### Results for crystals of the Cu3Au type: lattice parameter a and Fermi velocity

The lattice parameter a and Fermi velocity of 10 crystals of the Cu3Au type were obtained from r2SCAN+rVV10 calculations performed with the unnamed code and are collected in the table. Unlike the other quantities, the mean atomic mass follows from the composition alone and was not obtained from the calculations.

```
crystal  mean atomic mass (u)  a (Å)  mean Fermi velocity (×10⁵ m/s)
Mg3Cd                    46.3   4.40                          10.949
Ni3Si                    51.0   3.46                           1.594
FeNi3                    58.0   3.50                           3.923
LuMg3                    62.0   4.58                           5.835
Al3Pt                    69.0   3.89                           6.786
Co3W                     90.2   3.55                           3.355
Fe3Pt                    90.7   3.73                           3.134
Ni3Pt                    92.8   3.61                           3.019
Co3Pt                    93.0   3.64                           4.144
PdRu3                   102.4   3.80                           5.377
```

The extremes of the lattice parameter a are given by LuMg3 with 4.58 Å at the upper end and by Ni3Si with 3.46 Å at the lower end. Where the Fermi velocity is higher, the lattice parameter a is mostly larger too. FeNi3 goes against this: its Fermi velocity is higher than that of Fe3Pt (3.923 ×10⁵ m/s against 3.134 ×10⁵ m/s), yet its lattice parameter a is smaller (3.50 Å against 3.73 Å). The mean lattice parameter a is 3.52 Å for the 3 crystals that contain nickel and 3.94 Å for those that do not.